The table contains 10 crystals that contain oxygen together with their formation energy, maximum atomic spin moment and band gap on the k-point mesh, which were calculated with PBE+U in VASP 6.6.1. A gap below 0.1 eV counts as zero. Unlike the other columns, the mean atomic mass did not come from the calculations, since it follows from the formula alone.

| crystal | mean atomic mass (u) | formation energy (eV/atom) | max. spin moment of an atom (μB) | gap on the k-point mesh (eV) |
|---|---|---|---|---|
| Sr3Mn10O17 (R-3m) | 36.14 | −2.19 | 4.48 | 0.00 |
| Mn6BiO8 (Fm-3m) | 44.44 | −1.71 | 4.40 | 0.00 |
| Fe2CoBi3O9 (C2/m) | 62.77 | −1.58 | 4.21 | 1.30 |
| BaFe4O6 (C2/m) | 41.52 | −1.71 | 4.11 | 0.14 |
| Cr3Tl2Se6O18 (P1) | 45.74 | −1.44 | 3.71 | 0.26 |
| Na4Cr2O5 (Fddd) | 25.09 | −1.93 | 2.88 | 1.41 |
| CsNiSi3O8 (C2) | 31.07 | −2.69 | 2.16 | 2.00 |
| Ba3Sr2V5O14 (P1) | 44.41 | −2.88 | 2.10 | 0.88 |
| BaV3O8 (P2_1/m) | 34.85 | −2.64 | 1.01 | 1.96 |
| BaTa2V2O11 (R-3m) | 48.57 | −3.04 | 0.00 | 2.64 |

Splitting the table into the 3 crystals that contain vanadium and the rest gave a mean band gap on the k-point mesh of 1.83 eV for the first group and 0.73 eV for the second. Crystals with a larger maximum atomic spin moment tended to have a smaller band gap on the k-point mesh. The trend was broken by Fe2CoBi3O9 and Cr3Tl2Se6O18: although the maximum atomic spin moment of Fe2CoBi3O9 (4.21 μB) was larger than that of Cr3Tl2Se6O18 (3.71 μB), its band gap on the k-point mesh (1.30 eV) was larger than that of Cr3Tl2Se6O18 (0.26 eV).